# Maximum zone-centre phonon frequency without LO shift, volume per atom, transverse speed of sound and elastic constant C44 computed for a set of crystals that contain tungsten

This table collects calculated maximum zone-centre phonon frequency without LO shift, volume per atom, transverse speed of sound and elastic constant C44 for 12 crystals that contain tungsten, obtained with SevenNet-0 in SevenNet 0.13.0.

```
crystal  structure  max. phonon at Γ, no LO shift (cm⁻¹)  volume per atom (Å³)  transverse speed of sound (km/s)  C44 (GPa)
TiTaW2       F-43m                                   186                  16.6                               1.4       30.3
WSiC2        P-4m2                                   685                  11.5                               2.3       36.3
WMo2N     P6_3/mmc                                   452                  13.3                               2.0       46.1
NbW3        P4/mmm                                   176                  16.6                               1.7       47.9
WO3         P4/nmm                                   955                  14.4                               3.7       56.8
TaWMoN3       P3m1                                   633                  10.6                               2.8       66.3
ZrWN          P3m1                                   480                  14.1                               2.4       69.5
TiNiWMo      F-43m                                   192                  14.6                               2.1       70.0
Al2WMo5      P-4m2                                   305                  15.4                               3.1       73.9
NbCo4W       F-43m                                   360                  12.5                               2.3       75.9
HfWN2        P-3m1                                   653                  10.7                               2.7       82.1
V2W3C5       P-6m2                                   708                  10.1                               3.2      107.0
```

As a tendency, the transverse speed of sound increases with the maximum zone-centre phonon frequency without LO shift. An exception appears when WSiC2 is compared with Al2WMo5. With a maximum zone-centre phonon frequency without LO shift of 685 cm⁻¹ against 305 cm⁻¹, WSiC2 has the higher maximum zone-centre phonon frequency without LO shift, while its transverse speed of sound (2.3 km/s) is lower than that of Al2WMo5 (3.1 km/s).